Crystals of space group Cm, calculated mean nearest-neighbour distance and formation energy

Listed are 9 crystals of space group Cm with their mean nearest-neighbour distance and formation energy, as calculated with PET-OMat-S in UPET 0.3.1.

| crystal | mean nearest-neighbour distance (Å) | formation energy (eV/atom) |
|---|---|---|
| ScAl2Ga2InN6 | 1.9611 | −0.86 |
| Ga2AsP | 2.4158 | −0.37 |
| AlGaIn3As4P | 2.5194 | −0.30 |
| Sc3AlGa2N6 | 1.9885 | −1.21 |
| FeCoNi4B6 | 1.9502 | −0.27 |
| Nb5VN3 | 2.1119 | −0.88 |
| AlIn4AuAs5P | 2.5572 | −0.16 |
| Ge3Sn | 2.5409 | 0.03 |
| BaSrCd4Si4 | 2.7923 | −0.15 |

The formation energy and the mean nearest-neighbour distance largely follow each other: a higher formation energy usually comes with a larger mean nearest-neighbour distance. An exception: the formation energy of FeCoNi4B6 is higher than that of Nb5VN3 (−0.27 eV/atom against −0.88 eV/atom), whereas its mean nearest-neighbour distance is smaller (1.9502 Å against 2.1119 Å). The 3 crystals that contain nitrogen have a mean formation energy of −0.98 eV/atom, the others one of −0.20 eV/atom.